Shear modulus, Grüneisen parameter and heat capacity at 300 K of crystals that contain tantalum

Here we look at 9 crystals that contain tantalum. Their shear modulus, Grüneisen parameter and heat capacity at 300 K were calculated with PBEsol in VASP and are given in the table.

| crystal | shear modulus (GPa) | Grüneisen parameter at 300 K | isobaric heat capacity at 300 K (J/(K·mol of atoms)) |
|---|---|---|---|
| TiTaNb2 (Heusler) | 27 | 1.74 | 26 |
| TaSb2 (C2/m) | 79 | 1.40 | 24 |
| TiTaRh6 (Fm-3m) | 161 | 2.21 | 24 |
| TaSiBi (P4/nmm) | 82 | 1.69 | 24 |
| Ta2AsP (Pc) | 117 | 1.47 | 23 |
| Ta4AsP3 (C2) | 123 | 1.44 | 22 |
| Hf2TaC3 (P-3m1) | 214 | 1.69 | 19 |
| LiTaO3 (P6_322) | 119 | 1.60 | 19 |
| TaNbC2 (R-3m) | 226 | 1.90 | 19 |

The highest shear modulus belongs to TaNbC2 (226 GPa). The lowest shear modulus belongs to TiTaNb2 (27 GPa). Crystals with a higher heat capacity at 300 K mostly have a lower shear modulus. TiTaRh6 and Ta2AsP go against this. Although TiTaRh6 has the higher heat capacity at 300 K of the two, 24 J/(K·mol of atoms) against 23 J/(K·mol of atoms), its shear modulus is higher, 161 GPa against 117 GPa.